Substitution energy, change in volume per atom and distance to the site's neighbours across point defects in crystals that contain nitrogen

For 9 point defects in crystals that contain nitrogen, the table gives the substitution energy, change in volume per atom and distance to the site's neighbours as PET-MAD-S 1.6+D3(BJ) calculations in UPET 0.3.1 yield them.

| crystal | crystal structure | defect | substitution energy (eV) | change in volume (%) | mean distance to neighbours (Å) |
|---|---|---|---|---|---|
| InN | zinc blende | Si-doped, cell of 32 atoms | 3.458 | 3.950 | 2.4345 |
| Al2PN | P3m1 | Hg-doped, cell of 36 atoms | 2.430 | 1.942 | 2.4240 |
| HfIN | R-3m | Y-doped, cell of 24 atoms | 0.030 | 1.647 | 2.3272 |
| GaIn3N4 | Cm | Cd-doped, +1.2% biaxial strain in the (001) plane, cell of 32 atoms | 2.562 | 1.237 | 2.2418 |
| Y3Al2GaIn2N8 | Cm | Zr-doped, cell of 32 atoms | -0.647 | -1.815 | 2.2322 |
| Y2ScInN4 | R3m | Al-doped, cell of 32 atoms | -1.748 | -2.039 | 2.2056 |
| Sc2Ga3InN6 | Pm | Sn-doped, cell of 24 atoms | 0.719 | 2.431 | 2.1912 |
| Sc3AlN4 | I4/mmm | Ti-doped, cell of 32 atoms | 0.666 | -1.043 | 2.1473 |
| Si5GeN8 | I-4 | Ga-doped, cell of 28 atoms | 2.852 | 1.946 | 1.8934 |

Al-doped Y2ScInN4 has the smallest change in volume per atom of the set and Si-doped InN the largest, with -2.039 % and 3.950 %. The table shows a tendency for the substitution energy to increase along with the change in volume per atom.

Sn-doped Sc2Ga3InN6 and Cd-doped GaIn3N4 run against this trend: Sn-doped Sc2Ga3InN6 has the larger change in volume per atom (2.431 % against 1.237 %), yet its substitution energy is lower, 0.719 eV against 2.562 eV. Averaged over the 3 crystals that contain aluminium, the change in volume per atom comes to -0.305 %, compared with 1.529 % for the rest. The defect energies refer to neutral defects, with atoms exchanged with the pure elements.